**Table of point defects in crystals that contain sulfur with distance to the site's neighbours, change in volume per atom and maximum gap near the Fermi level**

The table lists 11 point defects in crystals that contain sulfur. For each crystal it gives the distance to the site's neighbours, change in volume per atom and maximum gap near the Fermi level. All values were calculated with PBE in Quantum ESPRESSO.

| crystal | crystal structure | defect | mean distance to neighbours (Å) | change in volume (%) | max. gap near the Fermi level (eV) |
|---|---|---|---|---|---|
| PbS | I4/mmm | Cl-doped, −0.5% biaxial strain in the (001) plane, cell of 32 atoms | 3.12 | 0.399 | 0.256 |
| Pb2TeS | R-3m | 25% As | 3.09 | -3.217 | 0.291 |
| NaLi4Ag3S4 | P-43m | 25% Pb | 2.91 | 13.373 | 1.234 |
| NaS | P6_3/mmc | Br-doped, cell of 32 atoms | 2.91 | 2.162 | 1.258 |
| CdS | wurtzite | 5.56% Br | 2.91 | 2.483 | 1.052 |
| CdBiS2Br | C2/m | As-doped, cell of 30 atoms | 2.76 | 1.163 | 1.282 |
| SnS2 | Fd-3m | Al-doped, cell of 24 atoms | 2.46 | -2.622 | 1.056 |
| Be3HgS4 | Cm | 16.7% Ga | 2.45 | 6.085 | 1.089 |
| Zn6Te2SeS3 | P3m1 | As-doped, cell of 36 atoms | 2.41 | 0.286 | 0.546 |
| Zn2SeS | R3m | As-doped, cell of 28 atoms | 2.41 | -0.193 | 1.131 |
| Al2HgS4 | spinel | 6.25% Co | 2.32 | -0.952 | 1.306 |

In this table, the maximum gap near the Fermi level and the change in volume per atom show no clear relation. Of all crystals here, NaLi4Ag3S4 with 25% Pb has the largest change in volume per atom. Its value is 13.373 %. The smallest change in volume per atom is that of Pb2TeS with 25% As, at -3.217 %. A similar maximum gap near the Fermi level does not mean a similar change in volume per atom. NaLi4Ag3S4 with 25% Pb and Br-doped NaS show this. Their maximum gaps near the Fermi level are 1.234 eV and 1.258 eV, their changes in volume per atom 13.373 % and 2.162 %.